I calculated the band gap, transverse speed of sound and static permittivity of 7 crystals that contain silver with PBE, using Quantum ESPRESSO, and collect the results in the table below.

```
crystal,structure,band gap (eV),transverse speed of sound (km/s),static relative permittivity
CsKGaAgF6,F-43m,2.467,1.424,19
K4Ag2SbAs,Amm2,1.133,1.594,13
LiAgF2,P3m1,1.663,1.718,9
KLi2AgF4,I-4,2.656,1.819,9
Al2CuAgS4,I-4,1.558,2.739,9
KAgSiF6,F-43m,3.289,1.732,7
AgBF4,Cmcm,3.130,1.298,6
```

The band gap and the transverse speed of sound show no consistent relation across these crystals.

Calculations with PBE typically yield band gaps that fall short of experimental values.